The table lists distance to the site's neighbours, change in volume per atom and maximum gap near the Fermi level for 11 point defects in crystals that contain oxygen. All values were calculated with B3LYP in the unnamed plane-wave code.

| crystal | crystal structure | defect | mean distance to neighbours (Å) | change in volume (%) | max. gap near the Fermi level (eV) |
|---|---|---|---|---|---|
| Ca3SnO | Pm-3m | Ge-doped, cell of 40 atoms | 3.39 | -0.82 | 0.88 |
| Ca3SiO | Imma | 25% S | 2.68 | 9.50 | 1.69 |
| SrTiO3 | I4/mcm | Se-doped, cell of 40 atoms | 2.37 | 7.78 | 3.21 |
| GaInO3 | P6_3/mmc | 12.5% Al | 1.89 | -0.77 | 3.48 |
| TiO2 | Pnma | Hf-doped, cell of 24 atoms | 2.08 | 3.25 | 4.47 |
| SrSc2O4 | Cmcm | Bi-doped, cell of 42 atoms | 2.36 | 2.73 | 3.91 |
| SnO2 | Pa-3 | Ge-doped, cell of 48 atoms | 1.97 | -1.42 | 2.53 |
| Sr2GeO4 | Ama2 | Ba-doped, cell of 28 atoms | 2.57 | 1.90 | 5.26 |
| MgGeO3 | R-3 | Au-doped, cell of 40 atoms | 2.29 | 2.91 | 2.30 |
| Al4Bi2O9 | Pbam | S-doped, cell of 30 atoms | 2.32 | 4.50 | 4.04 |
| In2Ge2O7 | Fd-3m | Si-doped, cell of 44 atoms | 1.81 | -1.20 | 3.13 |

The distance to the site's neighbours and the maximum gap near the Fermi level show no clear relation in this table. The maximum gap near the Fermi level ranges from 0.88 eV for Ge-doped Ca3SnO to 5.26 eV for Ba-doped Sr2GeO4.